## Crystals of space group I4/mmm: densities of states near the Fermi level

Here are 13 crystals of space group I4/mmm with their densities of states near the Fermi level. The values come from revPBE calculations run in FLEUR. Structural relaxation was done separately, with PBEsol, before any of these values were calculated. The mean atomic mass doesn't come out of the calculations at all. It is fixed by the formula.

```
crystal   mean atomic mass (u)  DOS within 0.2 eV of the Fermi level (states/eV per atom)
Hf3CN2                    95.9                                                       0.24
Mg3Cu2O5                  28.0                                                       0.27
Ce2AsO2                   77.4                                                       1.60
Ce2SbO2                   86.8                                                       1.74
Zn2Au                    109.2                                                       0.26
Ti3CN2                    30.6                                                       0.35
Ce2BiO2                  104.2                                                       1.90
AgBi2                    175.3                                                       0.52
Pt2Si                    139.4                                                       0.25
HfNi2Si2                  70.4                                                       0.52
AgSn2                    115.1                                                       0.39
LaNi2Si2                  62.5                                                       0.76
TaAl3                     65.5                                                       0.15
```

Comparing the density of states near the Fermi level with the mean atomic mass across the table, there is no clear pattern.